Table of density of states near the Fermi level, formation energy and volume per atom for crystals of space group P3m1

The 10 crystals of space group P3m1 below are listed with their density of states near the Fermi level, formation energy and volume per atom, computed by PBEsol in VASP 6.6.1.

| crystal | DOS within 0.2 eV of the Fermi level (states/eV per atom) | formation energy (eV/atom) | volume per atom (Å³) |
|---|---|---|---|
| MgCd2CuS4 | 0.40 | -0.644 | 22.1 |
| GeC | 0.19 | 0.781 | 12.4 |
| SiSn4C3 | 0.33 | 1.038 | 17.3 |
| CoPdRuSi6 | 0.35 | -0.411 | 14.3 |
| Hf3Ta3C4 | 0.47 | -0.591 | 13.9 |
| SrMgCuBi2 | 0.44 | -0.306 | 28.6 |
| Ti2TaWN4 | 0.40 | -1.317 | 10.0 |
| PdPtSbP | 0.47 | -0.314 | 18.1 |
| Al6Pt3Rh | 0.26 | -0.963 | 15.7 |
| NiAuPd2 | 1.37 | 0.069 | 14.3 |

The data show no systematic dependence of density of states near the Fermi level on volume per atom. The volume per atom ranges from 10.0 Å³ for Ti2TaWN4 to 28.6 Å³ for SrMgCuBi2.